### Crystals of space group P4/mmm: volumes per atom

15 crystals of space group P4/mmm with their volumes per atom, calculated with PBEsol in VASP 6.6.1. Unlike the other columns, mean atomic mass follows directly from the formula.

```
crystal,mean atomic mass (u),volume per atom (Å³)
CdSn3Te4,122,30.0
Hg3PbTe3Se,159,27.7
GeSn3Se4,93,25.1
CdSnPb2S4,97,23.8
AgSbSe2,97,22.7
Sc2V2CuIr,75,15.6
TiPt,121,15.3
ZnAlPd6,91,14.2
K3Bi2SbO9,53,14.2
Ni3RuSi8,42,13.4
Nb4TlO5F,61,13.2
La2ZrCoO6,52,12.5
LiCu,35,12.3
La2ScAlO6,45,11.9
Mn2FeCo,56,10.9
```

CdSn3Te4 tops the table in volume per atom with 30.0 Å³, and Mn2FeCo comes last with 10.9 Å³. Mostly, a crystal with a higher mean atomic mass also has a larger volume per atom. An exception is Mn2FeCo: its mean atomic mass is higher than that of Ni3RuSi8 (56 u against 42 u), yet its volume per atom is smaller (10.9 Å³ against 13.4 Å³). Mean atomic mass hardly separates CdSn3Te4 and TiPt (122 u, 121 u), but volume per atom does (30.0 Å³, 15.3 Å³). Crystals that contain tin (3 of them) average 26.3 Å³ in volume per atom, against 15.3 Å³ for the others.